**Surface energy and minimum direct gap computed for a set of films that contain gallium**

We ran PBE calculations in VASP on 11 films that contain gallium and collected their surface energy and minimum direct gap in the table below.

```
crystal	crystal structure	film	surface energy (J/m²)	minimum direct gap (eV)
Ga5As4P(11-20)	R3m	4.0 Å	0.449	1.79
Ga5As2P3(100)	I-4m2	4.0 Å	0.504	1.73
Al2GaIn2Sb5(100)	Imm2	4.5 Å	0.360	1.28
GaIn2As2P(100)	I-4m2	6.3 Å	0.556	0.82
AlGaInP3(11-20)	P3m1	6.0 Å	0.729	0.77
AlGaBiSb(11-20)	R3m	9.0 Å	0.391	0.72
Ga2BiP(11-20)	R3m	8.4 Å	0.274	0.71
AlGa3As2P2(010)	Cm	6.0 Å	0.717	0.57
GaSb(110)	zinc blende	13.2 Å	0.457	0.52
GaIn2Sb3(010)	Imm2	13.8 Å	0.380	0.24
Ga3As2N(100)	I-4m2	3.8 Å	0.361	0.24
```

The highest surface energy belongs to AlGaInP3(11-20), with 0.729 J/m², and the lowest surface energy to Ga2BiP(11-20), with 0.274 J/m². Do not look for a trend between the minimum direct gap and the surface energy here, because the table does not show one. Averaged over the 6 crystals that contain phosphorus, the surface energy is 0.538 J/m², compared with 0.390 J/m² for the remaining ones.